Table of volume per atom, elastic constant C11 and minimum optical phonon frequency for crystals of space group R-3m

This table reports the volume per atom, elastic constant C11 and minimum optical phonon frequency of 13 crystals of space group R-3m, calculated with PBEsol using VASP.

| crystal | volume per atom (Å³) | C11 (GPa) | min. optical phonon at Γ (cm⁻¹) |
|---|---|---|---|
| ZrAlC2 | 11.315 | 379.88 | 192 |
| Y2ScInN4 | 13.061 | 347.51 | 93 |
| Ta2Al3Ni | 14.497 | 339.43 | 124 |
| NaYO2 | 13.663 | 232.35 | 132 |
| TaNiSi4 | 14.641 | 227.61 | 115 |
| Zn2SeS | 17.056 | 145.52 | -54 |
| Mg3ZnSe4 | 19.757 | 124.25 | 52 |
| Pb2SeS | 27.034 | 96.97 | 55 |
| Pb5TeSe4 | 29.351 | 89.75 | 32 |
| LiAgH2 | 10.121 | 71.93 | 184 |
| Sr2PI | 33.440 | 63.68 | 62 |
| Na3AgO2 | 19.565 | 54.23 | -72 |
| K4BeP2 | 31.347 | 34.59 | 55 |

- In most cases, a higher minimum optical phonon frequency goes together with a smaller volume per atom.
- An exception is Sr2PI: its minimum optical phonon frequency (62 cm⁻¹) is higher than that of Zn2SeS (-54 cm⁻¹), yet its volume per atom, 33.440 Å³, is larger than that of Zn2SeS (17.056 Å³).
- Likewise, K4BeP2 shows the higher minimum optical phonon frequency when compared with Na3AgO2 (55 cm⁻¹ and -72 cm⁻¹, respectively), but its volume per atom is larger (31.347 Å³ against 19.565 Å³).
- Among these crystals, ZrAlC2 has the highest minimum optical phonon frequency, 192 cm⁻¹, and Na3AgO2 the lowest minimum optical phonon frequency, -72 cm⁻¹.

Negative entries in the phonon table denote imaginary frequencies, which indicate that the structure is not stable in this form.